**Computed shear modulus, lattice parameter a, transverse speed of sound and longitudinal speed of sound for a set of crystals of space group Fm-3m**

Calculated values (MEAM, LAMMPS) of the shear modulus, lattice parameter a, transverse speed of sound and longitudinal speed of sound are tabulated for 8 crystals of space group Fm-3m.

```
crystal	shear modulus (GPa)	a (Å)	transverse speed of sound (km/s)	longitudinal speed of sound (km/s)
CoNi7	94.2	7.050	3.252	6.00
MnFeNi6	75.2	7.119	2.970	5.72
Fe3Ni	66.2	5.714	2.866	5.69
CoPt7	69.9	7.779	1.865	4.24
MnFeCo6	79.4	7.114	3.045	5.99
Co7Ni	92.8	7.066	3.234	6.13
Co7Pt	86.2	7.287	2.874	5.62
Fe3Co	79.8	5.709	3.142	6.11
```

The shear modulus of CoNi7, 94.2 GPa, is the highest shear modulus in the table. At the other end stands Fe3Ni with 66.2 GPa. A higher transverse speed of sound tends to go with a higher shear modulus, though not in every case. MnFeCo6 and Co7Pt run against this. MnFeCo6 has the higher transverse speed of sound (3.045 km/s against 2.874 km/s), but its shear modulus, 79.4 GPa, is lower than the 86.2 GPa of Co7Pt. Similar transverse speed of sound, different shear modulus: Fe3Ni has 2.866 km/s and 66.2 GPa, Co7Pt has 2.874 km/s and 86.2 GPa. Mean shear modulus: 75.2 GPa for the 4 crystals that contain iron, 85.8 GPa for all others.